This table holds calculated gap between filled and empty levels and defect formation energy for 13 point defects in crystals that contain antimony. The method was PBE+D3(BJ), and the program GPAW 26.7.0.

| crystal | crystal structure | defect | gap between filled and empty levels (eV) | defect formation energy (eV) |
|---|---|---|---|---|
| BiSbTe3 | Pmc2_1 | Bi vacancy (site 2 of 2), cell of 39 atoms | 0.00 | 1.88 |
| Sb2As2Te3Se3 | R3m | Te vacancy (site 1 of 3), cell of 29 atoms | 0.00 | 1.84 |
| Sb2SeSI2 | Pmn2_1 | I vacancy (site 1 of 2), cell of 23 atoms | 0.00 | 2.28 |
| Sb2Se3 | R-3m | H interstitial, cell of 36 atoms | 0.00 | 1.10 |
| Sb2Te2S | P1 | Te-on-Sb antisite (site 3 of 6), cell of 30 atoms | 0.00 | 0.94 |
| Sb2TeSe2 | R-3m | Te-on-Sb antisite, +1% biaxial strain in the (0001) plane, cell of 35 atoms | 0.00 | 1.06 |
| Sb4Te3S3 | R3m | S vacancy (site 2 of 3), cell of 29 atoms | 0.09 | 2.07 |
| InSbTe2Se | R3m | Te vacancy (site 2 of 4), cell of 29 atoms | 0.00 | 1.59 |
| BiSb3Te5Se | R3m | Te vacancy (site 4 of 5), cell of 29 atoms | 0.21 | 1.75 |
| Sb4Te3Se3 | Pm | Se vacancy (site 5 of 6), cell of 39 atoms | 0.20 | 1.61 |
| Bi3SbTe5Se | Cm | Se-on-Te antisite (site 2 of 5), cell of 30 atoms | 0.02 | −0.24 |
| BiSb3Te3S3 | Cm | Bi-on-Te antisite (5-fold site), cell of 30 atoms | 0.00 | 0.65 |
| Bi4Sb2Te5Se | P3m1 | Te-on-Bi antisite (site 3 of 4), cell of 36 atoms | 0.00 | 1.31 |

No clear connection between the defect formation energy and the gap between filled and empty levels is apparent in these data.

The defects are neutral, and their energies refer to atoms exchanged with the pure elements.